This exercise uses calculated data for 9 crystals that contain silicon. The table gives effective electron mass and band gap, obtained with r2SCAN+rVV10 in VASP 6.6.1. Before these calculations, all structures had been relaxed with PBE. The mean atomic masses require no calculation. They are taken from the formulas.

| crystal | structure | electron mass (mₑ) | band gap (eV) | mean atomic mass (u) |
|---|---|---|---|---|
| Cd2SiSnN4 | Pc | 0.15 | 0.91 | 53.46 |
| Zr5SiN8 | F-43m | 0.31 | 1.06 | 42.59 |
| SiCO4 | P4/nbm | 0.31 | 1.75 | 17.35 |
| HfSi2SnO8 | I-4m2 | 0.43 | 3.20 | 40.11 |
| Na2AlGaSi4O12 | C2 | 0.44 | 5.32 | 22.35 |
| SiO2 | P3_121 | 0.49 | 6.13 | 20.03 |
| Si2CO6 | C222 | 0.53 | 6.40 | 18.24 |
| SiO2 | P6_322 | 0.55 | 5.85 | 20.03 |
| HfSi2SnO8 | P1 | 0.88 | 3.84 | 40.11 |

Compare any two crystals in the table. In most cases, the one with the larger effective electron mass also has the larger band gap. An example against the trend is HfSi2SnO8 (P1) compared with SiO2 (P3_121). With 0.88 mₑ against 0.49 mₑ, HfSi2SnO8 (P1) has the larger effective electron mass. Its band gap, however, is smaller: 3.84 eV against 6.13 eV. The effective electron mass ranges from 0.15 mₑ for Cd2SiSnN4 to 0.88 mₑ for HfSi2SnO8 (P1). So HfSi2SnO8 (P1) has the largest value, and Cd2SiSnN4 has the smallest.

A calculation like this cannot settle whether a crystal can be made. Several of the crystals here exist only on paper.